**Elastic constant C33, formation energy and maximum zone-centre phonon frequency without LO shift for a set of crystals that contain zirconium**

Calculated elastic constant C33, formation energy and maximum zone-centre phonon frequency without LO shift are given for 16 crystals that contain zirconium, using PET-OMAD-S as implemented in UPET 0.3.1.

```
crystal    structure  C33 (GPa)  formation energy (eV/atom)  max. phonon at Γ, no LO shift (cm⁻¹)
Zr2TiC3       I4/mmm        491                       -0.86                                   692
ZrTa4C5         R-3m        442                       -0.77                                   691
ZrNb2MoN4      P-6m2        488                       -1.23                                   646
ZrTaC2        P4/mmm        604                       -0.85                                   636
ZrMoCN           R3m        404                       -0.85                                   632
ZrHf2C3       I4/mmm        504                       -0.98                                   601
ZrHfMo4N6       P312        683                       -0.92                                   583
ZrHfNbN3        P3m1        385                       -1.70                                   560
Zr4NbN5         R-3m        372                       -1.81                                   544
ZrHfN2      I4_1/amd        562                       -1.96                                   530
ZrWN          P4/nmm        187                       -0.32                                   460
CaZrPN           R3m        213                       -1.38                                   445
ZrSnS4           I-4         21                       -0.73                                   367
Zr4Sb4C       I4/mmm        125                       -0.01                                   352
Zr4Bi4C       I4/mmm        119                        0.22                                   349
Zr3Pd5        P4/mmm        245                       -0.75                                   202
```

Where the maximum zone-centre phonon frequency without LO shift is higher, the elastic constant C33 is usually higher too. For ZrTa4C5 and ZrHfMo4N6, the trend is reversed: 691 cm⁻¹ against 583 cm⁻¹ in maximum zone-centre phonon frequency without LO shift, but 442 GPa against 683 GPa in elastic constant C33, so the elastic constant C33 of ZrTa4C5 is lower.